Listed here are 10 crystals of three elements with their volume per atom and band gap. The values were calculated with r2SCAN+D3(BJ), using GPAW.

| crystal | volume per atom (Å³) | band gap (eV) |
|---|---|---|
| Al2PN (P3m1) | 14.84 | 0.0 |
| KNa3H4 (Pm-3m) | 15.83 | 3.5 |
| WMoS4 (P-6m2) | 17.91 | 1.0 |
| Mg2BrCl3 (P3m1) | 22.97 | 5.5 |
| AlPS4 (P-42c) | 23.86 | 2.9 |
| Mo2Te3Se (Pm) | 24.36 | 0.0 |
| NbSnSe4 (C2/m) | 24.66 | 0.0 |
| Ga4TeSe3 (Pm) | 26.07 | 1.1 |
| In2PTe (Imma) | 26.57 | 0.0 |
| CsRbH2 (P4/mmm) | 28.99 | 2.4 |

No consistent connection between the band gap and the volume per atom can be seen among these crystals. Crystals that contain tellurium, 3 in number, show a mean volume per atom of 25.67 Å³, compared with 21.29 Å³ for the rest. The volume per atom is largest for CsRbH2 and smallest for Al2PN, the two values being 28.99 Å³ and 14.84 Å³.